The lattice parameter c, lattice parameter b and volume per atom of crystals of space group C222 that contain tungsten

Below are the lattice parameter c, lattice parameter b and volume per atom of 12 crystals of space group C222 that contain tungsten. None of these numbers comes from experiment. They were all calculated in GPAW 26.7.0 at the PBEsol level.

| crystal | c (Å) | b (Å) | volume per atom (Å³) |
|---|---|---|---|
| Al4Ni2W3 | 6.6676 | 8.0531 | 14.072 |
| W2MoSi6 | 6.5975 | 7.9407 | 13.328 |
| Al4Pt2W3 | 6.8054 | 8.3533 | 15.093 |
| W2MoGe6 | 6.7586 | 8.3039 | 14.911 |
| Al4Cu2W3 | 6.7804 | 8.0701 | 14.430 |
| Ta2WSi6 | 6.5283 | 8.2230 | 14.025 |
| WMo2Si6 | 6.5851 | 7.9312 | 13.298 |
| Cr2WSi6 | 6.4149 | 7.7111 | 12.311 |
| Ti2WSi6 | 6.4825 | 8.0934 | 13.630 |
| Ti2Al4W3 | 6.8477 | 8.3568 | 15.521 |
| HfW2Si6 | 6.5246 | 8.1357 | 14.116 |
| Ti2WGe6 | 6.6917 | 8.4269 | 15.217 |

A rough rule holds in this set. A larger lattice parameter b tends to come with a larger volume per atom. Treat it as a tendency only. The trend does not hold for every pair. Compare Ta2WSi6 with Al4Cu2W3. The lattice parameter b of Ta2WSi6 is 8.2230 Å, that of Al4Cu2W3 is 8.0701 Å. But the volume per atom of Ta2WSi6 is smaller, at 14.025 Å³ against 14.430 Å³. We see the same kind of exception for Ti2WSi6 and Al4Ni2W3. The lattice parameter b is larger for Ti2WSi6 (8.0934 Å) than for Al4Ni2W3 (8.0531 Å). The volume per atom does not follow. It is smaller for Ti2WSi6 (13.630 Å³) than for Al4Ni2W3 (14.072 Å³). In this set, Ti2Al4W3 has the largest volume per atom: 15.521 Å³. Cr2WSi6 lies at the other end, with 12.311 Å³. In this table, 6 crystals contain silicon. Their mean volume per atom is 13.451 Å³. The remaining crystals average 14.874 Å³.